Listed here are 13 films that contain oxygen together with their ionisation energy and minimum direct gap, which were computed with revPBE using SIESTA. The crystal structures used here had been relaxed beforehand with PBE.

```
crystal          crystal structure    film  ionisation energy (eV)  minimum direct gap (eV)
Cs2CuAgO2(010)                C2/m  11.8 Å                    2.03                     1.24
BaAu2PbO4(010)                C2/m   3.8 Å                    5.05                     0.64
NaBiO2(001)                   C2/c   7.2 Å                    4.06                     1.35
SrZrTiPbO6(100)                I-4  11.4 Å                    5.55                     2.60
YVO4(001)                   I4_1/a   5.7 Å                    7.06                     3.09
Ga2O3(0001)                   R-3c   6.8 Å                    6.93                     3.03
TiWO5(100)                  Pmn2_1   5.7 Å                    6.82                     2.49
Mg2CdO3(010)                  Immm   4.5 Å                    4.78                     1.80
NbAlO4(100)                   C2/m   5.8 Å                    7.32                     3.75
Al2O3(0001)                   R-3c   6.6 Å                    6.87                     5.04
TaVO5(100)                  Pmn2_1   5.6 Å                    6.01                     1.70
La2O3(0001)                  P-3m1  18.6 Å                    5.26                     4.06
LiTaO3(11-20)                  R3c  10.4 Å                    6.37                     3.47
```

At one end of the range stands Al2O3(0001), whose minimum direct gap of 5.04 eV is the largest in the table, and at the other end BaAu2PbO4(010), with 0.64 eV. The ionisation energy and the minimum direct gap tend to rise together: where the ionisation energy is higher, the minimum direct gap is mostly larger too. The tendency does not hold for every pair. Ga2O3(0001) has the higher ionisation energy (6.93 eV against 5.26 eV for La2O3(0001)), yet its minimum direct gap of 3.03 eV is smaller than that of La2O3(0001), at 4.06 eV. BaAu2PbO4(010) and NaBiO2(001) likewise depart from the tendency, since BaAu2PbO4(010) has the higher ionisation energy (5.05 eV versus 4.06 eV) while its minimum direct gap of 0.64 eV is smaller than the 1.35 eV found for NaBiO2(001). Ga2O3(0001) and Al2O3(0001) have nearly the same ionisation energy, 6.93 eV and 6.87 eV, but clearly different values of the minimum direct gap, 3.03 eV and 5.04 eV.